**Summary of band gap and effective electron mass for crystals that contain lead**

For 6 crystals that contain lead, the band gap and effective electron mass were calculated with AK13, using VASP 6.6.1, and are summarised in the table. Relaxation of the structures had been carried out beforehand with r2SCAN. Mean atomic masses were determined from the formulae and are not outputs of the calculations.

| crystal | band gap (eV) | electron mass (mₑ) | mean atomic mass (u) |
|---|---|---|---|
| Pb2SO5 (C2/m) | 4.591 | 0.7 | 65.81 |
| Zn2GePbP4 (I-4) | 0.914 | 0.3 | 66.81 |
| Pb4TeSO10 (Cm) | 2.374 | 0.7 | 71.78 |
| CdPbO3 (R-3) | 0.684 | 0.2 | 73.52 |
| Pb2TeO5 (C2/m) | 2.351 | 0.8 | 77.75 |
| MgPbAsP (I2_12_12_1) | 0.909 | 0.2 | 84.35 |

For Pb2SO5, a band gap of 4.591 eV is obtained, the largest in the table. The smallest, 0.684 eV, is obtained for CdPbO3. A larger band gap mostly goes with a larger effective electron mass. An exception is seen for Pb2SO5 and Pb2TeO5: Pb2SO5 has the larger band gap of the two (4.591 eV against 2.351 eV), yet its effective electron mass is smaller (0.7 mₑ against 0.8 mₑ).